## Calculated values of defect formation energy and maximum shift of a host atom: sulfur vacancies

The table lists the defect formation energy and maximum shift of a host atom of 7 sulfur vacancies, calculated with r2SCAN+D3(BJ)-ATM in the unnamed code.

| crystal | crystal structure | defect | defect formation energy (eV) | max. shift of a host atom (Å) |
|---|---|---|---|---|
| Zn2Cd3Te3S2 | R3m | S vacancy (next to 3 Cd and 1 Zn), cell of 29 atoms | 3.472 | 0.7 |
| ZnS | P6_3mc | S vacancy (site 2 of 2), cell of 31 atoms | 2.247 | 0.6 |
| Zr2Sn2SeS7 | Cm | S vacancy (site 3 of 5), cell of 23 atoms | 1.772 | 0.6 |
| NbSnS4 | P2/m | S vacancy (next to 2 Nb and 1 Sn), cell of 23 atoms | 1.524 | 0.5 |
| Mo2SBr2 | Cmcm | S vacancy (4-fold site), cell of 29 atoms | 3.386 | 0.2 |
| Mo2SeS3 | P3m1 | S vacancy (site 3 of 3), cell of 23 atoms | 3.471 | 0.0 |
| ReMo3S8 | Pmm2 | S vacancy (site 1 of 4), cell of 23 atoms | 3.267 | 0.0 |

Knowing the defect formation energy of a crystal in this set gives little indication of its maximum shift of a host atom. Although the defect formation energy is nearly equal for the S vacancy in Zn2Cd3Te3S2 and the S vacancy in Mo2SeS3 (3.472 eV against 3.471 eV), their maximum shift of a host atom differs markedly: 0.7 Å against 0.0 Å. Among the 3 crystals that contain molybdenum, the maximum shift of a host atom averages 0.1 Å. Among the remaining crystals it averages 0.6 Å. All defects are taken as neutral. Their energies refer to exchange of atoms with the pure elements.